Calculated elastic constant C11 and formation energy for crystals of three elements

The table below lists the elastic constant C11 and formation energy of 13 crystals of three elements, all calculated with PBEsol in VASP 6.6.1.

```
crystal                   C11 (GPa)  formation energy (eV/atom)
Cs3RbBr4 (Im-3m)              32.19                      -1.875
KPdF3 (cubic perovskite)     139.23                      -1.843
ReMoO6 (P4mm)                365.36                      -1.831
Y2ZnS4 (spinel)              105.22                      -1.701
HfTiSi (P-62m)               282.72                      -0.811
Al2CuSe4 (spinel)            107.10                      -0.634
Zn3TeS2 (I-4m2)              116.81                      -0.623
HfNbC (R3m)                  333.81                      -0.610
LaGaRu (P4/nmm)              151.22                      -0.513
VSiGe (P4/nmm)               244.69                      -0.361
Al5RhMo2 (P4/mmm)            222.60                      -0.234
In5Sb3As2 (R3m)               78.31                      -0.101
Al3Bi2As (P3m1)               86.31                      -0.015
```

No clear trend links the formation energy to the elastic constant C11 in the data shown here. ReMoO6 shows the highest elastic constant C11 in this set, 365.36 GPa, and Cs3RbBr4 the lowest, 32.19 GPa. KPdF3 and ReMoO6 match closely in formation energy (-1.843 eV/atom versus -1.831 eV/atom) but are well apart in elastic constant C11, where KPdF3 has 139.23 GPa and ReMoO6 has 365.36 GPa.